## Basal-plane phonon-limited resistivity at 300 K and formation energy in a set of crystals of space group P-6m2

Using the unnamed code with PBEsol, the basal-plane phonon-limited resistivity at 300 K and formation energy of 11 crystals of space group P-6m2 were calculated, and they are listed in the following table.

| crystal | basal-plane phonon-limited resistivity at 300 K (μΩ cm) | formation energy (eV/atom) |
|---|---|---|
| Zr2CN | 28.7 | -1.3067 |
| V2W3N5 | 18.2 | -0.7751 |
| NiCu3 | 2.9 | 0.0138 |
| TiCo6W | 14.6 | -0.2266 |
| W2SiGe | 20.5 | -0.0018 |
| CuPt3 | 7.1 | -0.0393 |
| ZrTi3N4 | 33.3 | -1.7894 |
| Hf3TiN4 | 30.8 | -1.8128 |
| HfTaAlC | 23.6 | -0.6736 |
| ZrHfNb2N4 | 34.6 | -1.5641 |
| HfNb5N6 | 20.3 | -1.3952 |

Crystals with a higher basal-plane phonon-limited resistivity at 300 K mostly have a lower formation energy. W2SiGe and V2W3N5 break the pattern. The basal-plane phonon-limited resistivity at 300 K is 20.5 μΩ cm for W2SiGe and 18.2 μΩ cm for V2W3N5, yet the formation energy of W2SiGe, -0.0018 eV/atom, is higher than the -0.7751 eV/atom of V2W3N5. HfTaAlC and HfNb5N6 form another exception: HfTaAlC has the higher basal-plane phonon-limited resistivity at 300 K (23.6 μΩ cm against 20.3 μΩ cm), but its formation energy of -0.6736 eV/atom is higher than the -1.3952 eV/atom of HfNb5N6. Among these crystals, the formation energy is highest for NiCu3 (0.0138 eV/atom) and lowest for Hf3TiN4 (-1.8128 eV/atom).